Computed band gap, density of states near the Fermi level and mean nearest-neighbour distance of crystals of space group Cmcm that contain oxygen

We calculated the band gap, density of states near the Fermi level and mean nearest-neighbour distance of 6 crystals of space group Cmcm that contain oxygen with r2SCAN, using VASP, and collected the results in the table below.

```
crystal  band gap (eV)  DOS within 0.2 eV of the Fermi level (states/eV per atom)  mean nearest-neighbour distance (Å)
CaIrO3             0.0                                                       0.63                               2.0791
CaRuO3             0.0                                                       0.62                               2.0589
CaPdS2O            0.0                                                       0.45                               2.1948
BaPdS2O            0.0                                                       0.44                               2.2837
SrNiO2             0.0                                                       0.35                               2.0469
BaCuO2             0.0                                                       0.17                               2.0706
```

We found no systematic connection between the density of states near the Fermi level and the mean nearest-neighbour distance here.